Crystals that contain oxygen: band gaps

This page collects 11 crystals that contain oxygen together with their band gaps, which we calculated with LAK using VASP 6.6.1. Before these calculations, all structures were relaxed with rev-vdW-DF2. Note on the columns: the mean atomic mass follows from the formula alone and does not depend on the calculations.

\begin{tabular}{lrr}
\hline
crystal & mean atomic mass (u) & band gap (eV) \\
\hline
ZnPbO2 (P4/nmm) & 76.1 & 1.8 \\
PdSeO3 (P2\_1/m) & 46.7 & 1.5 \\
LiAlO2 (P4mm) & 16.5 & 1.3 \\
GeSnO2 (P4mm) & 55.8 & 1.0 \\
PtSO (P3m1) & 81.0 & 0.9 \\
PtSeO (P3m1) & 96.7 & 0.3 \\
LiInO2 (P4/mmm) & 38.4 & 0.0 \\
Cd3Sn5O8 (Fmm2) & 66.2 & 0.0 \\
WTeO6 (Pmmn) & 50.9 & 0.0 \\
CuSn3O4 (P4mm) & 60.5 & 0.0 \\
PtTeO (P3m1) & 112.9 & 0.0 \\
\hline
\end{tabular}

In this table the band gap and the mean atomic mass show no clear relation to each other. A clean trend appears in the series PtSO 0.9 eV, PtSeO 0.3 eV, PtTeO 0.0 eV: as one element is exchanged for the next one down its group, the band gap goes down at each step.